The table below lists the change in volume per atom and distance to the site's neighbours of 11 point defects in crystals that contain aluminium. All values were calculated with LDA in GPAW 26.7.0.

```
crystal,crystal structure,defect,change in volume (%),mean distance to neighbours (Å)
AlInSbP,Pm,12.5% Ge,-1.472,2.4884
BaAl4,I4/mmm,"Si-doped, +1.5% biaxial strain in the (001) plane, cell of 25 atoms",-1.202,2.6043
AlBAs2,R3m,"Si-doped, cell of 28 atoms",-0.841,1.9855
AlGa3As2P2,Pm,"8.33% Si, +1.6% biaxial strain in the (001) plane",-0.590,2.3438
Al2BiSb,R3m,"Se-doped, cell of 28 atoms",-0.574,2.5948
TiTaAl6,Cmmm,"Sn-doped, +1.5% biaxial strain in the (001) plane, cell of 32 atoms",0.622,2.8628
AlGa4Sb5,R3m,"Te-doped, cell of 30 atoms",1.380,2.7269
Al3In2AsP4,Imm2,25% Si,1.933,2.5324
ScAlN2,R3m,"Si-doped, cell of 28 atoms",5.037,2.4219
Al3B5As8,Cm,20% Si,5.056,2.3115
Al2Cu,I4/mcm,25% Nb,7.608,2.6585
```

The change in volume per atom ranges from -1.472 % for AlInSbP with 12.5% Ge to 7.608 % for Al2Cu with 25% Nb. Knowing the distance to the site's neighbours of a crystal in this table tells you little about its change in volume per atom. AlGa3As2P2 with 8.33% Si and Al3B5As8 with 20% Si have nearly the same distance to the site's neighbours (2.3438 Å and 2.3115 Å) but clearly different changes in volume per atom: -0.590 % and 5.056 %.